The data set covers 18 point defects in crystals that contain titanium. Their maximum atomic spin moment and density of states near the Fermi level are computed values, from PBEsol calculations run in the unnamed plane-wave code.

| crystal | crystal structure | defect | max. spin moment of an atom (μB) | DOS within 0.4 eV of the Fermi level (states/eV per atom) |
|---|---|---|---|---|
| ZrTiCoSi2 | I-4m2 | 20% Ta | 0.746 | 0.9 |
| TiFe2Sn | Heusler | 25% Co | 0.704 | 0.5 |
| Ti3Au | Pm-3n | Mn-doped, cell of 32 atoms | 1.794 | 1.0 |
| Ti3Co7Mo3 | R3m | 14.3% Fe | 1.149 | 1.3 |
| TiTa2O6 | C2/m | 8.33% N | 0.323 | 0.5 |
| Ti5In2CoN2 | I4/mmm | 20% Zr | 0.630 | 0.9 |
| Ti3VO8 | Cmmm | H interstitial, cell of 25 atoms | 0.910 | 0.3 |
| TiNbCN | R3m | Mn-doped, cell of 28 atoms | 0.798 | 0.4 |
| Ti2Al3Co | Pmm2 | Al vacancy (site 2 of 6), cell of 47 atoms | 0.904 | 0.8 |
| TiAu2 | I4/mmm | Cd-doped, cell of 27 atoms | 0.345 | 0.7 |
| Ti2MnFeO6 | R3 | Co-doped, cell of 40 atoms | 3.415 | 0.4 |
| TiVO4 | P-42_1m | V-on-Ti antisite, cell of 24 atoms | 0.840 | 0.4 |
| TiNiBi2Se6 | R3 | Bi vacancy (site 2 of 2), cell of 29 atoms | 0.907 | 0.5 |
| TiTaCo8Cu2 | R3m | 12.5% Au | 1.102 | 1.1 |
| TiFeO3 | R-3 | Fe vacancy, cell of 39 atoms | 3.432 | 0.4 |
| TiTa2NbCo8 | P3m1 | Co vacancy (site 3 of 4), cell of 35 atoms | 0.840 | 1.4 |
| TiV3O8 | P2/m | 8.33% Sc | 0.854 | 0.4 |
| Ti2Al3Co3 | R3m | 8.33% Cd | 1.886 | 1.0 |

Sorting by density of states near the Fermi level does not bring the values of maximum atomic spin moment into any recognisable order. Splitting the table, the 3 crystals that contain iron average 2.517 μB in maximum atomic spin moment, and the remainder 0.935 μB.